### Calculated band gap, mean nearest-neighbour distance and work function of films with (001) faces

The table below lists the band gap, mean nearest-neighbour distance and work function of 11 films with (001) faces, all calculated with r2SCAN in GPAW.

| crystal | crystal structure | film | band gap (eV) | mean nearest-neighbour distance (Å) | work function (eV) |
|---|---|---|---|---|---|
| In(001) | I4/mmm | 9.1 Å | 0.0 | 3.325 | 4.058 |
| Te(001) | – | 10 Å, Te at the surface | 0.0 | 2.997 | 4.458 |
| Ti(001) | fcc | 8.2 Å | 0.0 | 2.756 | 3.996 |
| In3Ru(001) | P4_2/mnm | 7.2 Å | 0.0 | 2.671 | 4.313 |
| TeS2(001) | – | 10 Å, S at the surface | 0.0 | 2.538 | 6.402 |
| W2MoSi6(001) | C222 | 19.8 Å | 0.0 | 2.521 | 4.158 |
| Cu(001) | fcc | 5.5 Å | 0.0 | 2.509 | 4.641 |
| RuAs(001) | Pnma | 12.7 Å | 0.0 | 2.448 | 4.998 |
| ZrN(001) | rock salt | 9.1 Å | 0.0 | 2.198 | 1.876 |
| MoB(001) | Cmcm | 9.2 Å | 0.0 | 2.041 | 4.275 |
| YC2(001) | I4/mmm | 9.2 Å | 0.0 | 1.654 | 4.271 |

No crystal in the table has a mean nearest-neighbour distance above that of In(001) (3.325 Å) or below that of YC2(001) (1.654 Å). Do not look for a trend between the mean nearest-neighbour distance and the work function here, because the table does not show one. Although TeS2(001) and W2MoSi6(001) are close in mean nearest-neighbour distance (2.538 Å and 2.521 Å), they are well apart in work function (6.402 eV and 4.158 eV).